# Results for point defects in crystals that contain oxygen: distance to the site's neighbours and maximum gap near the Fermi level

Using PBEsol in VASP 6.6.1, we computed the distance to the site's neighbours and maximum gap near the Fermi level of 9 point defects in crystals that contain oxygen. The table summarizes these results.

```
crystal  crystal structure                                            defect  mean distance to neighbours (Å)  max. gap near the Fermi level (eV)
AlGaO3                C2/m                        Zn-doped, cell of 30 atoms                           2.0711                               3.313
ZnO                   Imm2  12.5% N, −4.5% biaxial strain in the (110) plane                           1.9094                               0.309
HfO2              P4_2/nmc   6.25% Si, +3% biaxial strain in the (001) plane                           1.6797                               4.255
NiO                   R-3m                         N-doped, cell of 28 atoms                           1.9516                               0.266
MgTa2O6           P4_2/mnm                        Ti-doped, cell of 36 atoms                           1.9661                               2.754
BaSnO3              P4/mmm     25% In, −3% biaxial strain in the (001) plane                           2.0963                               1.948
Sr2TiO4             I4/mmm                                          12.5% Se                           2.9607                               1.768
WO3                 P4/nmm                                            25% Bi                           2.0441                               0.882
TaVO5               P4/nmm                        Ti-doped, cell of 28 atoms                           1.8026                               1.960
```

The distance to the site's neighbours spans from 1.6797 Å for HfO2 with 6.25% Si to 2.9607 Å for Sr2TiO4 with 12.5% Se. The distance to the site's neighbours and the maximum gap near the Fermi level show no clear relation in this table. The distance to the site's neighbours barely separates Zn-doped AlGaO3 (2.0711 Å) from WO3 with 25% Bi (2.0441 Å). The maximum gap near the Fermi level does, with 3.313 eV against 0.882 eV.